# Ionisation energy, minimum direct gap and electron affinity: results for films that contain silicon

Below are 16 films that contain silicon with their ionisation energy, minimum direct gap and electron affinity. We computed them with LDA, using CP2K 2026.2. Geometries were taken from an earlier relaxation with r2SCAN.

| crystal | crystal structure | film | ionisation energy (eV) | minimum direct gap (eV) | electron affinity (eV) |
|---|---|---|---|---|---|
| ZnSiP2(110) | I-42d | 7.6 Å | 5.7 | 1.04 | 4.8 |
| SiSn(11-20) | wurtzite | 6.3 Å, H-capped | 5.1 | 2.38 | 3.1 |
| CdSiSbN(11-20) | P3m1 | 9.8 Å | 5.0 | 0.73 | 4.2 |
| Si4C(11-20) | R3m | 3.5 Å | 5.2 | 0.83 | 4.5 |
| SiGe(110) | Imm2 | 6.9 Å, H-capped | 4.4 | 1.97 | 3.2 |
| Si3Sn(100) | P2/m | 5.7 Å, H-capped | 4.9 | 1.38 | 3.6 |
| Cs2SiF6(110) | Fm-3m | 9.4 Å | 8.0 | 6.40 | 1.6 |
| Si3GeSn2(100) | Imm2 | 8.2 Å, H-capped | 4.4 | 0.68 | 3.7 |
| Si5C(100) | I-4m2 | 3.6 Å, H-capped | 4.4 | 0.98 | 3.4 |
| TiSi3C4(11-20) | P3m1 | 7.8 Å | 4.8 | 0.74 | 4.0 |
| CdAg2SiS4(100) | I-42m | 5.5 Å | 6.0 | 2.18 | 3.8 |
| Si2Ge2F(0001) | – | 13 Å, H-capped, F at the surface | 7.6 | 0.59 | 7.0 |
| GeSiC2(100) | P-4m2 | 4.7 Å, H-capped | 4.8 | 3.03 | 2.0 |
| SiGe2(100) | Imma | 4.0 Å, H-capped | 4.8 | 2.13 | 2.6 |
| Si3C(11-20) | P3m1 | 6.7 Å | 4.8 | 0.55 | 4.6 |
| Si3Ge4C(11-20) | R3m | 3.7 Å | 5.0 | 0.83 | 4.3 |

Cs2SiF6(110) has the largest minimum direct gap, at 6.40 eV. Si3C(11-20) has the smallest minimum direct gap, at 0.55 eV. A larger minimum direct gap tends to go with a smaller electron affinity. ZnSiP2(110) and Si3GeSn2(100) break the trend. With 1.04 eV, the minimum direct gap of ZnSiP2(110) is larger than the 0.68 eV of Si3GeSn2(100). The electron affinity of ZnSiP2(110) is larger, though: 4.8 eV against 3.7 eV.